# Calculated maximum zone-centre phonon frequency without LO shift, volume per atom and minimum optical phonon frequency of crystals that contain lanthanum

Values: maximum zone-centre phonon frequency without LO shift, volume per atom and minimum optical phonon frequency of 11 crystals that contain lanthanum, obtained from MACE-MPA-0 calculations run in MACE.

| crystal | max. phonon at Γ, no LO shift (cm⁻¹) | volume per atom (Å³) | min. optical phonon at Γ (cm⁻¹) |
|---|---|---|---|
| La2TiBiO6 (P4/mmm) | 680.52 | 15.014 | -256 |
| La2ZrCoO6 (Fm-3m) | 702.50 | 13.285 | -250 |
| La2HfPbO6 (P4/mmm) | 734.67 | 15.562 | -244 |
| LiLaTi2O6 (P4/mmm) | 791.67 | 11.864 | -231 |
| La2LuAlO6 (P4/mmm) | 764.49 | 13.053 | -204 |
| La3Lu3Ga2O10 (Fmm2) | 614.51 | 14.241 | -166 |
| BaLaTiAlO6 (F-43m) | 735.58 | 12.061 | -122 |
| CsLaTa2O6 (Fm-3m) | 693.93 | 13.788 | -97 |
| LaEuAl6Ru4 (P6/mmm) | 328.17 | 17.971 | -31 |
| LaHf2TaO8 (I-4) | 784.35 | 12.567 | 52 |
| LaYH6O6 (P-6) | 3685.87 | 9.658 | 101 |

Crystals with a larger volume per atom mostly have a lower maximum zone-centre phonon frequency without LO shift. The trend fails for La2HfPbO6 against La3Lu3Ga2O10. With the larger volume per atom (15.562 Å³ against 14.241 Å³), La2HfPbO6 has the higher maximum zone-centre phonon frequency without LO shift (734.67 cm⁻¹ against 614.51 cm⁻¹). The volume per atom ranges from 9.658 Å³ for LaYH6O6 to 17.971 Å³ for LaEuAl6Ru4.

In the phonon table, negative values mark imaginary frequencies, and any such value means the structure is unstable in this form.